**Entropy at 298 K, elastic constant C33 and mean nearest-neighbour distance, computed for crystals of space group P3m1**

Here are 8 crystals of space group P3m1, and for each one we've got the entropy at 298 K, elastic constant C33 and mean nearest-neighbour distance, computed with PET-OMAD-S using UPET.

```
crystal,entropy at 298 K (J/(K·mol of atoms)),C33 (GPa),mean nearest-neighbour distance (Å)
ScAl2N3,13,362.2,1.92
Al3P2N,20,220.8,2.13
BaAlSiH,25,61.0,2.14
YScInN3,21,324.9,2.31
ScCuS2,28,155.1,2.32
Si7Ge,22,184.4,2.36
Al3SbP2,26,138.8,2.41
AlInP2,27,146.2,2.41
```

There's a general trend here: the larger the mean nearest-neighbour distance, the higher the entropy at 298 K, more or less. It doesn't hold for Al3SbP2 compared with ScCuS2. Its mean nearest-neighbour distance is larger (2.41 Å against 2.32 Å), yet its entropy at 298 K, at 26 J/(K·mol of atoms), is lower than that of ScCuS2, at 28 J/(K·mol of atoms). ScCuS2 has the highest entropy at 298 K here, 28 J/(K·mol of atoms). At the other end is ScAl2N3, with 13 J/(K·mol of atoms).